# Films with (001) faces that contain iron and their net spin moment per atom, density of states near the Fermi level and mean nearest-neighbour distance

We consider here 9 films with (001) faces that contain iron, whose net spin moment per atom, density of states near the Fermi level and mean nearest-neighbour distance were computed with PBE in VASP and are listed in the table that follows.

\begin{tabular}{lrrrrr}
\hline
crystal & crystal structure & film & net moment per atom (μB) & DOS within 0.2 eV of the Fermi level (states/eV per atom) & mean nearest-neighbour distance (Å) \\
\hline
Fe(001) & bcc & 5.7 Å & 2.7 & 1.37 & 2.44 \\
Fe2Co2Ni(001) & C2/m & 10.9 Å & 1.9 & 1.11 & 2.46 \\
Fe2N(001) & Pbcn & 4.7 Å & 1.2 & 1.06 & 1.87 \\
Fe2CoNi2(001) & – & 13 Å, Co at the surface & 1.7 & 1.03 & 2.46 \\
Fe2Ni3(001) & Immm & 12.6 Å & 1.5 & 0.98 & 2.46 \\
FeNi(001) & P2/m & 6.2 Å & 1.7 & 0.92 & 2.48 \\
Fe2NiO3(001) & – & 13 Å, Fe at the surface & 1.7 & 0.76 & 2.08 \\
Fe5B3P2(001) & – & 7 Å, P at the surface & 0.6 & 0.69 & 2.03 \\
Cr3Fe2B5(001) & – & 7 Å, Fe at the surface & 0.4 & 0.68 & 1.94 \\
\hline
\end{tabular}

A larger net spin moment per atom tends to accompany a higher density of states near the Fermi level in this table. The tendency does not hold for FeNi(001) and Fe2N(001). Although the net spin moment per atom of FeNi(001) is larger (1.7 μB as against 1.2 μB), its density of states near the Fermi level of 0.92 states/eV per atom is lower than the 1.06 states/eV per atom of Fe2N(001). A similar departure is seen for Fe2NiO3(001) relative to Fe2Ni3(001): with a net spin moment per atom of 1.7 μB against 1.5 μB, Fe2NiO3(001) has the larger value, and yet its density of states near the Fermi level is lower, 0.76 states/eV per atom compared with 0.98 states/eV per atom for Fe2Ni3(001). No crystal in the table exceeds Fe(001) in density of states near the Fermi level (1.37 states/eV per atom), and none falls below Cr3Fe2B5(001) (0.68 states/eV per atom).